## Crystals of four elements: volume per atom and shear modulus

Below are 18 crystals of four elements with their volume per atom and shear modulus, all computed at the PET-MAD-S 1.6 level using UPET 0.3.1.

```
crystal,volume per atom (Å³),shear modulus (GPa)
ZrHfRu2N4 (P2/m),10.6,153
Ti4AlInN2 (P-6m2),13.8,105
HfSi4PbN8 (R3m),10.5,96
Ba2YTaO6 (Fm-3m),15.1,83
ZrCu2WO6 (R-3),11.2,67
Al2GaAsN2 (I-4m2),14.0,65
Li2Pt3SN8 (R-3m),10.7,64
InB5Sb4As2 (P3m1),18.7,61
NaLaZn4P4 (P2/m),19.6,40
GeSnPb2C2 (Imm2),21.7,39
AlGa3Sb2As2 (Amm2),25.8,34
Zn3CdTe3S (Pmm2),27.5,22
Zn3HgTe3Se (Cm),28.7,21
Mg2ZnCdSe4 (Cm),25.9,19
ZnCdHgS3 (P3m1),23.6,18
Mg2Cd3Te4S (Cm),32.2,13
In2AgBiSe2 (I-4m2),31.3,13
BaMgI2F2 (Cm),27.5,11
```

Of all entries, ZrHfRu2N4 has the highest shear modulus, at 153 GPa, and BaMgI2F2 the lowest, at 11 GPa. As the shear modulus rises, the volume per atom mostly drops, though not in every case. Despite a shear modulus of 83 GPa, higher than the 64 GPa of Li2Pt3SN8, Ba2YTaO6 has a volume per atom of 15.1 Å³, which is larger than the 10.7 Å³ of Li2Pt3SN8. Taken as a group, the 5 crystals that contain nitrogen have a mean shear modulus of 97 GPa, while the others have one of 34 GPa.